Calculated longitudinal speed of sound, Poisson's ratio, elastic constant C11 and bulk modulus of crystals of four elements

Below are 12 crystals of four elements with their longitudinal speed of sound, Poisson's ratio, elastic constant C11 and bulk modulus. All values were calculated with PET-OMat-S using UPET.

| crystal | longitudinal speed of sound (km/s) | Poisson's ratio | C11 (GPa) | bulk modulus (GPa) |
|---|---|---|---|---|
| TaV2SiC2 (P3m1) | 7.01 | 0.2453 | 368 | 219.4 |
| Si3Ge3SnC (R3m) | 5.58 | 0.2551 | 152 | 78.2 |
| Al3Ga3BiAs5 (P3m1) | 4.54 | 0.2580 | 101 | 56.0 |
| Ti4NbCrN6 (P-3m1) | 8.50 | 0.2748 | 439 | 254.2 |
| LaFe2SbO6 (R3) | 5.14 | 0.2995 | 218 | 99.5 |
| HfSi3Ge2C2 (P3m1) | 5.60 | 0.3056 | 156 | 102.6 |
| Sc2Ga3InN6 (R3) | 6.61 | 0.3059 | 231 | 140.2 |
| ScGaIn3N5 (R3m) | 5.86 | 0.3113 | 214 | 128.1 |
| VFeNi3Pt3 (P-4m2) | 4.84 | 0.3135 | 282 | 204.5 |
| Be2Cd3TeS4 (I-4m2) | 4.30 | 0.3717 | 87 | 60.5 |
| ZrMo2CN2 (P3m1) | 6.79 | 0.3739 | 444 | 275.7 |
| CoNi2PtSi2 (P3m1) | 5.35 | 0.3761 | 322 | 211.0 |

The Poisson's ratio doesn't follow the bulk modulus in any obvious pattern across this table.